This table holds calculated values of the ionisation energy, band gap and electron affinity for 15 films with (010) faces. The calculations were done in Quantum ESPRESSO 7.5 at the LDA level. Before these calculations, the structures were relaxed with a different method, r2SCAN.

\begin{tabular}{lrrrrr}
\hline
crystal & crystal structure & film & ionisation energy (eV) & band gap (eV) & electron affinity (eV) \\
\hline
Al2GaAs3(010) & Imm2 & 6.1 Å & 5.382 & 0.348 & 5.03 \\
AlIn2SbP2(010) & Imm2 & 10.7 Å & 4.810 & 0.397 & 4.41 \\
Ge2TeSe(010) & Cm & 12.1 Å & 5.105 & 0.674 & 4.43 \\
Al3As2P(010) & Imm2 & 17.9 Å & 5.596 & 0.952 & 4.64 \\
MgZn2O3(010) & Imm2 & 19.4 Å & 6.474 & 1.542 & 4.93 \\
SnSiO4(010) & Cmmm & 12.9 Å & 7.585 & 1.612 & 5.97 \\
TlBS3(010) & P2\_1/c & 11.8 Å & 4.910 & 1.748 & 3.16 \\
AlBN2(010) & Cm & 6.7 Å & 5.295 & 2.069 & 3.23 \\
ScOF(010) & P2\_1/c & 5.1 Å & 4.193 & 2.699 & 1.49 \\
LiHC2O2(010) & P-1 & 14.1 Å & 6.544 & 2.938 & 3.61 \\
GeSe2O6(010) & P2\_1/c & 7.0 Å & 7.754 & 3.351 & 4.40 \\
NaMoO3F(010) & P2\_1/m & 3.7 Å & 8.333 & 3.785 & 4.55 \\
CsCN(010) & Amm2 & 8.6 Å & 5.889 & 4.320 & 1.57 \\
BaCl2(010) & Pnma & 9.4 Å & 6.876 & 4.795 & 2.08 \\
KClO3(010) & P2\_1/m & 16.8 Å & 6.971 & 5.113 & 1.86 \\
\hline
\end{tabular}

There is a general tendency for the band gap to be smaller in crystals whose electron affinity is larger. An exception appears with NaMoO3F(010) and TlBS3(010). The band gap of NaMoO3F(010) is larger (3.785 eV, against 1.748 eV for TlBS3(010)), even though NaMoO3F(010) has the larger electron affinity (4.55 eV, against 3.16 eV). A similar case involves SnSiO4(010) and AlIn2SbP2(010). Comparing the two, SnSiO4(010) has the larger electron affinity at 5.97 eV, whereas AlIn2SbP2(010) has 4.41 eV. Even so, the band gap of SnSiO4(010) is larger than that of AlIn2SbP2(010), 1.612 eV against 0.397 eV. The electron affinity of AlIn2SbP2(010) (4.41 eV) is close to that of GeSe2O6(010) (4.40 eV). Their band gap, however, is quite different, 0.397 eV for AlIn2SbP2(010) and 3.351 eV for GeSe2O6(010).